We run optB88-vdW calculations in CP2K on 9 crystals that contain gallium and collect their transverse speed of sound, shear modulus and elastic constant C12 in the table below.

\begin{tabular}{lrrr}
\hline
crystal & transverse speed of sound (km/s) & shear modulus (GPa) & C12 (GPa) \\
\hline
Ga2CdS4 (spinel) & 2.310 & 22.94 & 67.5 \\
GaAlSb2 (P-4m2) & 2.502 & 29.18 & 16.6 \\
YGaN2 (P-4m2) & 2.530 & 32.99 & 63.5 \\
GaAs (zinc blende) & 2.748 & 37.56 & 41.2 \\
GaAlAs2 (P-4m2) & 3.066 & 40.38 & 20.8 \\
AlGa2As2P (I-4m2) & 3.215 & 43.44 & 20.9 \\
GaAlP2 (P-4m2) & 3.979 & 49.87 & 27.5 \\
GaN (zinc blende) & 4.146 & 100.38 & 129.8 \\
GaN (wurtzite) & 4.165 & 101.41 & 112.8 \\
\hline
\end{tabular}

If we scan the transverse speed of sound column, GaN (wurtzite) comes out on top and Ga2CdS4 ends up at the bottom. If we sort the crystals by transverse speed of sound, we get exactly the same order as when we sort them by shear modulus, with no exception. Averaging the transverse speed of sound over the 3 crystals that contain nitrogen gives 3.614 km/s. Over the remaining crystals it gives 2.970 km/s.